Calculated change in volume per atom, distance to the site's neighbours and density of states near the Fermi level for point defects in crystals that contain nitrogen

The change in volume per atom, distance to the site's neighbours and density of states near the Fermi level of 12 point defects in crystals that contain nitrogen follow. They were calculated with VASP, using PBEsol.

```
crystal   crystal structure                      defect  change in volume (%)  mean distance to neighbours (Å)  DOS within 0.4 eV of the Fermi level (states/eV per atom)
Zr5TiN6                Pmmm  Nb-doped, cell of 24 atoms                  -1.1                            2.226                                                       0.36
Hf6CN5                 P2/m                    8.33% Sb                   2.4                            2.360                                                       0.27
HfTi3CN                Amm2  Zr-doped, cell of 24 atoms                   0.4                            2.246                                                       0.58
TaNb4N5                Amm2                       20% F                  19.4                            2.572                                                       0.31
HfTi2N3               P-3m1                    12.5% Mo                   0.4                            2.181                                                       0.37
ZrTiN2                 P3m1                     16.7% C                   1.2                            2.154                                                       0.34
WMoN2              P6_3/mmc                      25% Sb                   7.6                            2.662                                                       0.38
Hf4C3N                Pm-3m  Sn-doped, cell of 32 atoms                   0.6                            2.324                                                       0.20
Ti2CN                  R-3m                       25% O                  -0.5                            2.176                                                       0.34
Hf4CN3                 R-3m                     16.7% B                   2.4                            2.328                                                       0.28
ScZr2CN2               P3m1                    12.5% Nb                  -1.3                            2.253                                                       0.23
ZrHf3N4                Pmmm                       25% C                   2.1                            2.260                                                       0.28
```

As a rule, the change in volume per atom is larger where the distance to the site's neighbours is larger. The rule is not strict. Compare ScZr2CN2 with 12.5% Nb and ZrTiN2 with 16.7% C. The distance to the site's neighbours of ScZr2CN2 with 12.5% Nb is larger: 2.253 Å against 2.154 Å. But its change in volume per atom is smaller: -1.3 % against 1.2 %. Of all entries, TaNb4N5 with 20% F has the largest change in volume per atom: 19.4 %. At the other end is ScZr2CN2 with 12.5% Nb, with -1.3 %.